Below are band gap, formation energy and volume per atom of 10 crystals of space group C2/m. None of the values is measured. They were computed in VASP with r2SCAN. Unlike the other columns, the mean atomic mass is taken from the formula.

```
crystal    band gap (eV)  formation energy (eV/atom)  volume per atom (Å³)  mean atomic mass (u)
ZnH8Br2N4          5.023                      −0.418                10.316                  19.3
Ti5VC6             0.000                      −0.960                 9.929                  30.2
HfTi2MoO8          0.000                      −3.138                11.171                  41.5
NbP2               0.000                      −0.770                16.046                  51.6
Sc5Al2As7          0.000                      −1.163                20.044                  57.4
CsRbCu2S4          1.098                      −0.696                33.757                  59.2
Ni2Cu5             0.000                       0.029                11.122                  62.2
AgPSe2             0.222                      −0.052                23.586                  74.2
Pb4TeSe2S          0.792                      −0.618                30.004                 143.3
CdPb4Te5           0.562                      −0.482                33.474                 157.9
```

The mean atomic mass and the volume per atom tend to rise together. Crystals with a higher mean atomic mass mostly have a larger volume per atom. Not every pair fits. For Ni2Cu5, the mean atomic mass is 62.2 u, higher than the 51.6 u of NbP2. Its volume per atom of 11.122 Å³ is smaller than the 16.046 Å³ of NbP2. No crystal here exceeds CsRbCu2S4 in volume per atom, at 33.757 Å³. None falls below Ti5VC6, at 9.929 Å³. Whether each crystal can be made is not shown here. Some are purely hypothetical.